A look at density of states near the Fermi level and Fermi velocity across crystals of space group R3m

We calculated density of states near the Fermi level and Fermi velocity for 16 crystals of space group R3m with PBE, using VASP, and put the results in the table below. Just to be clear, the mean atomic mass comes from the formula, not from the calculations. These calculations don't show which of the crystals can be made. A few of them are known only on paper.

| crystal | DOS within 0.2 eV of the Fermi level (states/eV per atom) | mean atomic mass (u) | mean Fermi velocity (×10⁵ m/s) |
|---|---|---|---|
| LuYBiAs | 0.18 | 136.94 | 6.6 |
| AuBiSeS | 0.16 | 129.25 | 5.0 |
| InAgSn | 0.44 | 113.80 | 10.3 |
| In2Cu | 0.41 | 97.73 | 10.4 |
| CuSnTeSe | 0.40 | 97.21 | 6.9 |
| NbAuGeC | 0.42 | 93.63 | 5.1 |
| MgReAs2 | 0.95 | 90.09 | 2.5 |
| VGe2Sb | 0.84 | 79.49 | 2.4 |
| V2GeSn | 0.91 | 73.31 | 3.0 |
| Ga2SbN | 0.32 | 68.80 | 5.2 |
| AlNiAg | 0.50 | 64.52 | 5.1 |
| AlGaSbN | 0.32 | 58.12 | 5.2 |
| ZrNbSiB | 0.38 | 55.76 | 3.9 |
| VNiF | 0.99 | 42.88 | 2.5 |
| ZnCuO2 | 0.68 | 40.23 | 2.2 |
| TiAl2Co | 1.03 | 40.19 | 2.1 |

Crystals with a higher density of states near the Fermi level mostly have a lower Fermi velocity. It doesn't hold for InAgSn compared with AuBiSeS. Its density of states near the Fermi level is higher (0.44 states/eV per atom against 0.16 states/eV per atom), yet its Fermi velocity, at 10.3 ×10⁵ m/s, is higher than that of AuBiSeS, at 5.0 ×10⁵ m/s. Compare In2Cu with Ga2SbN as well: In2Cu has a higher density of states near the Fermi level, 0.41 states/eV per atom against 0.32 states/eV per atom, and still its Fermi velocity of 10.4 ×10⁵ m/s is higher than the 5.2 ×10⁵ m/s we get for Ga2SbN. Of the crystals listed, 3 contain vanadium. Their density of states near the Fermi level averages 0.91 states/eV per atom, against 0.48 states/eV per atom for the remaining ones. Of all the crystals listed, TiAl2Co comes out with the highest density of states near the Fermi level, 1.03 states/eV per atom, while AuBiSeS has the lowest, 0.16 states/eV per atom.